The volume per atom, density and estimated Vickers hardness of 10 crystals that contain arsenic are given in the table. All of them were obtained from calculations with r2SCAN+rVV10 in VASP 6.6.1.

\begin{tabular}{lrrr}
\hline
crystal & volume per atom (Å³) & density (g/cm³) & estimated Vickers hardness (GPa) \\
\hline
InAs (Pa-3) & 25.773 & 6.1 & 4.7 \\
In4AsPN2 (P-42m) & 20.608 & 6.0 & 5.2 \\
InAs (zinc blende) & 28.181 & 5.6 & 4.2 \\
GaIn3As4 (P-43m) & 26.681 & 5.6 & 4.9 \\
In3As2P (I-4m2) & 27.260 & 5.3 & 4.6 \\
Ga3As2P (I-4m2) & 21.687 & 5.0 & 7.6 \\
AlGa2SbAs2 (P3m1) & 24.555 & 4.9 & 5.9 \\
Al3SbAs2 (I-4m2) & 24.805 & 3.9 & 5.9 \\
Al3As2P (I-4m2) & 21.916 & 3.3 & 7.1 \\
Al3AsP2 (P3m1) & 21.141 & 2.9 & 7.5 \\
\hline
\end{tabular}

The estimated Vickers hardness ranges from 4.2 GPa for InAs (zinc blende) up to 7.6 GPa for Ga3As2P. The estimated Vickers hardness and the volume per atom mostly move in opposite directions here, with a higher estimated Vickers hardness usually meaning a smaller volume per atom. The tendency does not hold for Al3As2P and In4AsPN2. Although Al3As2P has a higher estimated Vickers hardness (7.1 GPa against 5.2 GPa), its volume per atom (21.916 Å³) is larger than that of In4AsPN2 (20.608 Å³). The 5 crystals that contain indium have a mean estimated Vickers hardness of 4.7 GPa, the others one of 6.8 GPa.